**Worked example: Young's modulus, density and lattice parameter b of crystals of space group P2/m**

Below you will find 11 crystals of space group P2/m, together with their Young's modulus, density and lattice parameter b. These numbers were calculated using Quantum ESPRESSO and PBEsol. Unlike the other columns, the mean atomic mass is simply worked out from the formula of each crystal.

```
crystal    Young's modulus (GPa)  density (g/cm³)  mean atomic mass (u)  b (Å)
GaInAg2O4                  106.0              7.3                    58  3.126
YScGaInN4                  278.1              6.5                    47  3.205
FeSeS                      272.2              6.4                    56  3.449
Al2CuAg                     97.4              6.4                    56  2.861
SiGe2SnO8                  325.3              6.0                    35  2.921
YSc2InN4                   308.5              5.9                    44  3.273
Y2ScAlN4                   292.2              5.3                    38  3.240
BaSrBrN                     59.9              5.0                    80  3.994
YSc2AlN4                   336.6              4.8                    33  3.179
SrCaBrN                     83.2              4.2                    55  3.781
MgAlSe2I                    43.8              4.1                    67  3.693
```

The Young's modulus ranges from 43.8 GPa for MgAlSe2I up to 336.6 GPa for YSc2AlN4. In most cases, a crystal whose mean atomic mass is higher has a lower Young's modulus. Not every pair follows this. The Young's modulus of GaInAg2O4 (106.0 GPa) is higher than that of SrCaBrN (83.2 GPa), even though GaInAg2O4 has a higher mean atomic mass, 58 u against 55 u. Two crystals can share nearly the same mean atomic mass and still differ in Young's modulus: FeSeS has 56 u and 272.2 GPa, while SrCaBrN has 55 u and 83.2 GPa. Averaged over the 4 crystals that contain yttrium, the Young's modulus is 303.9 GPa, compared with 141.1 GPa for the remaining crystals.